Below are the gap between filled and empty levels and maximum shift of a host atom for 12 nitrogen interstitials in crystals that contain silicon. All values are my own calculations, done with PBEsol in VASP 6.6.1.

```
crystal   crystal structure                            defect  gap between filled and empty levels (eV)  max. shift of a host atom (Å)
Si4SeN4O                 Cm  N interstitial, cell of 31 atoms                                     0.956                          0.463
BeSiN2                I-42d  N interstitial, cell of 33 atoms                                     0.865                          0.830
MgSiN2                I-42d  N interstitial, cell of 33 atoms                                     0.681                          0.639
Si3N4                  P31c  N interstitial, cell of 29 atoms                                     0.529                          0.986
Si2GeN4                  Cc  N interstitial, cell of 29 atoms                                     0.404                          0.709
HfSi5N8                 I-4  N interstitial, cell of 29 atoms                                     0.166                          0.865
Ge2SiN4               I-42d  N interstitial, cell of 29 atoms                                     0.142                          0.545
Si5GeN8                 I-4  N interstitial, cell of 29 atoms                                     0.135                          0.861
BaSi2                P4_332  N interstitial, cell of 25 atoms                                     0.000                          0.249
SiGeSnN4                 Pm  N interstitial, cell of 29 atoms                                     0.000                          1.714
Si3Ge3N8               Imm2  N interstitial, cell of 29 atoms                                     0.000                          0.487
CoSi                  P2_13  N interstitial, cell of 33 atoms                                     0.000                          0.394
```

I see no clear relation between gap between filled and empty levels and maximum shift of a host atom in this table. Averaged over the 5 crystals that contain germanium, the gap between filled and empty levels is 0.136 eV. For the rest it is 0.457 eV.